Films that contain arsenic: mean nearest-neighbour distance and surface energy

Below are 11 films that contain arsenic with their mean nearest-neighbour distance and surface energy. All values are calculated: PET-OMat-S, run in UPET 0.3.1.

| crystal | crystal structure | film | mean nearest-neighbour distance (Å) | surface energy (J/m²) |
|---|---|---|---|---|
| CaLiAs(10-10) | P-62m | 18.6 Å | 2.7991 | 0.9 |
| NbAs2(110) | I4/mmm | 12.0 Å | 2.6769 | 0.7 |
| In3As2P(11-20) | P3m1 | 8.6 Å | 2.6112 | 0.5 |
| AgBiAsI(11-20) | P3m1 | 4.3 Å | 2.5968 | 0.2 |
| Al2InAs3(100) | I-4m2 | 6.2 Å | 2.5137 | 0.6 |
| LaNi2As2(101) | I4/mmm | 7.6 Å | 2.4558 | 0.8 |
| ZnAs(001) | Pbca | 7.6 Å | 2.4514 | 0.4 |
| Ga5As4P(11-20) | R3m | 6.0 Å | 2.4425 | 0.6 |
| In5As2P2N(11-20) | R3m | 4.2 Å | 2.4178 | 0.3 |
| In3As2N(11-20) | P3m1 | 6.0 Å | 2.4034 | 0.4 |
| FeAsS(010) | P2_1/c | 8.4 Å | 2.2056 | 1.0 |

CaLiAs(10-10) has the largest mean nearest-neighbour distance in the table, 2.7991 Å. FeAsS(010) has the smallest, 2.2056 Å. Sorting by surface energy gives no clear order in the mean nearest-neighbour distance.